I ran PBE calculations in the unnamed code on 10 crystals that contain nitrogen to get their shortest interatomic distance and band gap. The table gives the results.

\begin{tabular}{lrrr}
\hline
crystal & structure & shortest distance (Å) & band gap (eV) \\
\hline
InN & wurtzite & 2.183 & 0.00 \\
ZrN & rock salt & 2.298 & 0.00 \\
SbN & rock salt & 2.491 & 0.00 \\
VN & rock salt & 2.059 & 0.00 \\
ZnSnN2 & Pna2\_1 & 2.066 & 0.11 \\
GaN & P6\_422 & 2.010 & 1.20 \\
GaN & Pm-3n & 1.970 & 1.50 \\
GaN & wurtzite & 1.967 & 1.71 \\
Ge3N4 & P6\_3/m & 1.852 & 1.82 \\
AlN & Pm-3n & 1.899 & 2.64 \\
\hline
\end{tabular}

On the whole, the band gap is smaller where the shortest interatomic distance is larger. An exception I find is ZnSnN2, whose shortest interatomic distance (2.066 Å) is larger than that of VN (2.059 Å) while its band gap (0.11 eV) is larger than that of VN (0.00 eV). SbN has the largest shortest interatomic distance in the table, 2.491 Å, and Ge3N4 the smallest, 1.852 Å.